## Computed change in volume per atom, distance to the site's neighbours and maximum gap near the Fermi level for point defects in crystals that contain tellurium

The 6 point defects in crystals that contain tellurium in the table below were treated with PBEsol in Quantum ESPRESSO, and their calculated change in volume per atom, distance to the site's neighbours and maximum gap near the Fermi level are listed.

| crystal | crystal structure | defect | change in volume (%) | mean distance to neighbours (Å) | max. gap near the Fermi level (eV) |
|---|---|---|---|---|---|
| PbTe | rock salt | 6.25% Sb | −0.53 | 3.1240 | 0.40 |
| ZnCd2Te2Se | Imm2 | Cu-doped, cell of 30 atoms | −0.96 | 2.5052 | 0.51 |
| Ba2SiTe4 | P2_1/m | La-doped, cell of 28 atoms | −2.35 | 3.3340 | 0.62 |
| NbAu3Te4 | P-43m | Mg-doped, cell of 32 atoms | 1.36 | 2.7361 | 0.67 |
| LaTeCl | P4/nmm | 25% Ba | 3.49 | 3.2520 | 0.68 |
| Zn2TeS | R3m | 7.14% Ga | 1.37 | 2.6134 | 0.80 |

The largest maximum gap near the Fermi level in the table is that of Zn2TeS with 7.14% Ga (0.80 eV), and the smallest is that of PbTe with 6.25% Sb (0.40 eV). Broadly speaking, the maximum gap near the Fermi level follows the change in volume per atom: where one is larger, the other is usually larger. This tendency is not without exceptions. PbTe with 6.25% Sb has a larger change in volume per atom than La-doped Ba2SiTe4 (−0.53 % against −2.35 %), yet its maximum gap near the Fermi level is smaller (0.40 eV against 0.62 eV).